**Calculated maximum zone-centre phonon frequency without LO shift and volume per atom of crystals of space group P2_1/m**

Below are 7 crystals of space group P2_1/m with their maximum zone-centre phonon frequency without LO shift and volume per atom. We computed them with PET-OMAD-S+D3(BJ), using UPET. The mean atomic mass is not a calculated result. It follows from the formula.

| crystal | max. phonon at Γ, no LO shift (cm⁻¹) | mean atomic mass (u) | volume per atom (Å³) |
|---|---|---|---|
| Ag2CO3 | 1491.3 | 45.96 | 11.723 |
| V2O5 | 1077.5 | 25.98 | 10.941 |
| Si2GeN4 | 1015.1 | 26.40 | 10.943 |
| Hf2GeN4 | 890.0 | 69.38 | 14.201 |
| GeSn2N4 | 843.2 | 52.30 | 14.915 |
| ScSbTe2Se | 254.6 | 100.18 | 26.990 |
| SbAsTe2Se | 190.6 | 106.17 | 26.013 |

Across the table, the volume per atom ranges from 10.941 Å³ for V2O5 to 26.990 Å³ for ScSbTe2Se. Where the volume per atom is larger, the mean atomic mass is usually higher too. GeSn2N4 and Hf2GeN4 break the trend. With 14.915 Å³, the volume per atom of GeSn2N4 is larger than the 14.201 Å³ of Hf2GeN4. The mean atomic mass of GeSn2N4 is lower, though: 52.30 u against 69.38 u.